**Calculated minimum optical phonon frequency, Young's modulus and maximum zone-centre phonon frequency without LO shift for crystals of space group C2/m**

For 9 crystals of space group C2/m, we calculated the minimum optical phonon frequency, Young's modulus and maximum zone-centre phonon frequency without LO shift with MACE-MPA-0, using MACE. The results are collected in the following table.

<table>
<tr><th>crystal</th><th>min. optical phonon at Γ (cm⁻¹)</th><th>Young's modulus (GPa)</th><th>max. phonon at Γ, no LO shift (cm⁻¹)</th></tr>
<tr><td>HfTiZn2O6</td><td>-209.2</td><td>183</td><td>730.42</td></tr>
<tr><td>Mg5HgO6</td><td>78.4</td><td>177</td><td>570.34</td></tr>
<tr><td>Zr2HfVS8</td><td>12.4</td><td>54</td><td>317.47</td></tr>
<tr><td>Cr2FeSe2S2</td><td>77.2</td><td>81</td><td>265.64</td></tr>
<tr><td>Al4Ga</td><td>74.6</td><td>61</td><td>252.52</td></tr>
<tr><td>FeNi4</td><td>147.9</td><td>233</td><td>251.53</td></tr>
<tr><td>Nb3Mo4</td><td>123.5</td><td>230</td><td>242.40</td></tr>
<tr><td>Ta2Mo3</td><td>128.7</td><td>263</td><td>219.05</td></tr>
<tr><td>CoIr2Ru</td><td>106.2</td><td>481</td><td>198.59</td></tr>
</table>

Crystals with a higher minimum optical phonon frequency mostly have a higher Young's modulus as well. Cr2FeSe2S2 and HfTiZn2O6 go against this tendency. With a minimum optical phonon frequency of 77.2 cm⁻¹, Cr2FeSe2S2 is above HfTiZn2O6 (-209.2 cm⁻¹), while the Young's modulus of Cr2FeSe2S2, 81 GPa, is lower than that of HfTiZn2O6, 183 GPa.

The table follows the usual convention of printing imaginary phonon frequencies as negative numbers. Any such value means that this form of the structure is not stable. Keep in mind that calculations like these don't show whether all of these crystals can actually be made. Some of them exist only on paper.